The table lists the effective hole mass, energy above the bulk and minimum direct gap of 12 single layers. All values were calculated with r2SCAN+rVV10 in VASP 6.6.1.

```
crystal     hole mass (mₑ)  energy above the bulk (J/m²)  minimum direct gap (eV)
GaInSe3               0.57                         0.312                    0.836
SnBiSbTe4             0.18                         0.301                    0.893
SnSe2                 0.36                         0.269                    1.447
Ag2WSe4               0.47                         0.306                    1.501
Sn2SeS3               0.47                         0.260                    1.514
PtSn2Se3S3            0.40                         0.287                    1.527
GeH                   0.11                         0.162                    1.575
ZrNCl                 2.29                         0.242                    2.454
GaInS2                3.45                         0.249                    2.568
ZnGeSn2O4             4.67                         0.389                    2.712
GeO                   7.99                         0.616                    2.762
B2O3                  1.22                         0.299                    6.890
```

- The effective hole mass ranges from 0.11 mₑ for GeH to 7.99 mₑ for GeO.
- Crystals with a larger effective hole mass mostly have a larger minimum direct gap.
- Compare GaInSe3 and GeH. GaInSe3 has a larger effective hole mass, 0.57 mₑ against 0.11 mₑ. Yet its minimum direct gap is smaller, 0.836 eV against 1.575 eV.
- The mean effective hole mass is 4.63 mₑ for the crystals that contain oxygen. There are 3 of them. The mean for all other crystals is 0.92 mₑ.